## Point defects in crystals that contain potassium, calculated maximum gap near the Fermi level and distance to the site's neighbours

For 11 point defects in crystals that contain potassium, the maximum gap near the Fermi level and distance to the site's neighbours were calculated at the r2SCAN level in VASP. The results are tabulated below.

| crystal | crystal structure | defect | max. gap near the Fermi level (eV) | mean distance to neighbours (Å) |
|---|---|---|---|---|
| KLaSiS4 | P2_1/m | 12.5% Cl | 1.18 | 2.90 |
| KGa3 | F222 | Ge-doped, cell of 24 atoms | 0.29 | 2.71 |
| K2MoO4 | spinel | 12.5% V | 4.32 | 1.72 |
| K2NbBiO6 | Fm-3m | Zr-doped, cell of 40 atoms | 0.72 | 2.11 |
| KSn2Cl5 | I4/mcm | Cs-doped, cell of 32 atoms | 3.24 | 3.54 |
| RbKAl2Ge2O8 | P3 | 12.5% H | 2.26 | 1.96 |
| KAlSiO4 | P6_3 | 4.17% N | 3.87 | 1.76 |
| RbK2Cl3 | Immm | 10% Ba | 5.48 | 3.10 |
| K2PtC2 | P-3m1 | Co-doped, cell of 30 atoms | 0.90 | 1.90 |
| KBe2BO3F2 | R32 | Rb-doped, cell of 36 atoms | 6.93 | 2.82 |
| KSb2 | C2/m | 25% Sr | 0.25 | 3.81 |

The distance to the site's neighbours did not follow the maximum gap near the Fermi level in any evident way. Of the entries, 5 contain oxygen. Their mean distance to the site's neighbours was 2.07 Å, against 2.99 Å for the others.